Below are gap between filled and empty levels and outward shift of the neighbours of 6 point defects in crystals that contain boron. All values were calculated in GPAW with LDA.

```
crystal,crystal structure,defect,gap between filled and empty levels (eV),mean outward shift of neighbours (Å)
InB2N3,–,"N vacancy, sheet, cell of 23 atoms",0.508,0.340
GaCu2BSe4,I-4,"Ga-on-B antisite, cell of 32 atoms",0.960,0.293
GaBAsP,R3m,"P vacancy, −1.2% biaxial strain in the (0001) plane, cell of 27 atoms",0.000,0.173
AlBAs2,R3m,"As vacancy (next to 1 Al and 3 B), cell of 27 atoms",0.000,0.130
GaB5As6,Pmm2,"B vacancy (site 3 of 3), cell of 23 atoms",0.000,0.013
GaBSbAs,R3m,"As-on-Sb antisite, cell of 28 atoms",0.675,-0.125
```

The outward shift of the neighbours does not follow the gap between filled and empty levels in any clear way here.